**Calculated band gap, density and volume per atom of crystals of space group Fmm2**

The data set covers 8 crystals of space group Fmm2. For each of them it gives the band gap, density and volume per atom, calculated with PBE using GPAW 26.7.0.

| crystal | band gap (eV) | density (g/cm³) | volume per atom (Å³) |
|---|---|---|---|
| W3GeSn5 | 0.00 | 11.729 | 19.15 |
| Ga3TlAu2 | 0.00 | 10.779 | 20.73 |
| Mo10Si3Ge3 | 0.00 | 8.853 | 14.79 |
| MnFe2NiB2 | 0.00 | 7.513 | 9.10 |
| Cs2SnI3Br3 | 0.58 | 4.174 | 44.43 |
| Rb2SnI3Br3 | 0.51 | 3.990 | 42.08 |
| K2SnI3Br3 | 0.48 | 3.722 | 40.52 |
| Na2SnI3Br3 | 0.59 | 3.138 | 46.16 |

A single element is replaced by the next heavier one from the same group in this series, but the band gap neither rises nor falls throughout: Na2SnI3Br3 0.59 eV, K2SnI3Br3 0.48 eV, Rb2SnI3Br3 0.51 eV, Cs2SnI3Br3 0.58 eV. On the whole, volume per atom follows band gap: where the band gap is larger, the volume per atom tends to be larger. Averaged over the 4 crystals that contain bromine, the band gap is 0.54 eV, against 0.00 eV for the rest. Usually, PBE places volumes a little above measured values, and densities a little below.